Worked example: ionisation energy, mean nearest-neighbour distance, electron affinity and band gap of single layers

Consider the 10 single layers in the table below, whose ionisation energy, mean nearest-neighbour distance, electron affinity and band gap have been obtained from HSE06 calculations run in VASP 6.6.1.

| crystal | ionisation energy (eV) | mean nearest-neighbour distance (Å) | electron affinity (eV) | band gap (eV) |
|---|---|---|---|---|
| Ge2Bi2Te5 | 5.360 | 3.0069 | 4.10 | 1.259 |
| InSiTeS2 | 6.384 | 2.3134 | 4.07 | 2.313 |
| TiCrCl6 | 7.063 | 2.3612 | 4.56 | 2.499 |
| InI3 | 7.067 | 2.9268 | 4.20 | 2.863 |
| InSiS3 | 6.928 | 2.2387 | 4.02 | 2.907 |
| PbBrF | 7.868 | 2.7566 | 3.81 | 4.060 |
| CrCl3 | 8.530 | 2.3482 | 4.42 | 4.108 |
| InBr3 | 8.187 | 2.6940 | 3.96 | 4.225 |
| InCl3 | 9.187 | 2.5336 | 3.78 | 5.403 |
| GaInCl6 | 9.024 | 2.3985 | 3.57 | 5.456 |

Of all the crystals in the table, GaInCl6 has the largest band gap, 5.456 eV, and Ge2Bi2Te5 the smallest, 1.259 eV. Broadly speaking, the crystals with a larger band gap are also those with a higher ionisation energy, though the link is a tendency rather than a rule. One exception is InSiS3 compared with TiCrCl6. Its band gap of 2.907 eV exceeds the 2.499 eV of TiCrCl6, while its ionisation energy of 6.928 eV is lower than the 7.063 eV of TiCrCl6. Taking the 4 crystals that contain chlorine as one group, we find a mean band gap of 4.367 eV, and for all other crystals 2.938 eV.